We calculated the change in volume per atom and distance to the site's neighbours of 14 point defects in crystals that contain oxygen with revTPSS, running VASP 6.6.1, and the values are set out in the table below.

```
crystal       crystal structure                      defect  change in volume (%)  mean distance to neighbours (Å)
ZnO                    wurtzite                      25% Al                   1.8                           1.8371
NaNO3                      R-3c  Zn-doped, cell of 40 atoms                  −3.9                           2.1604
AlAgO2                 P6_3/mmc                      25% As                   5.7                           2.1303
CaPtB2O6                    R-3                      25% Si                   3.1                           1.6463
Nb2O5                      C2/c   P-doped, cell of 28 atoms                   3.6                           1.6632
CaO                   rock salt                    12.5% Ge                  11.9                           2.6573
ZnCdO2                       Cm                    16.7% Ga                  −3.0                           1.8861
BaSnO3         cubic perovskite                       25% K                  −0.2                           2.9716
Li2O               antifluorite                    6.25% Cd                  12.6                           2.2636
Li4H8Br3ClO4                 Pm                      25% Ni                  −2.2                           2.0565
ZrHfTi2O8                  Imm2  Bi-doped, cell of 36 atoms                   3.3                           2.2052
Mg6ZnO7                    R-3m                     14.3% N                   1.9                           2.2103
GaInO3                 P6_3/mmc                      25% Ge                  −1.4                           2.1459
BaZr2PbO6                  Pmm2                     16.7% F                   0.6                           2.2275
```

Across these crystals, the distance to the site's neighbours did not follow the change in volume per atom in any recognisable way. The largest distance to the site's neighbours in the table was that of BaSnO3 with 25% K, 2.9716 Å, and the smallest was that of CaPtB2O6 with 25% Si, 1.6463 Å.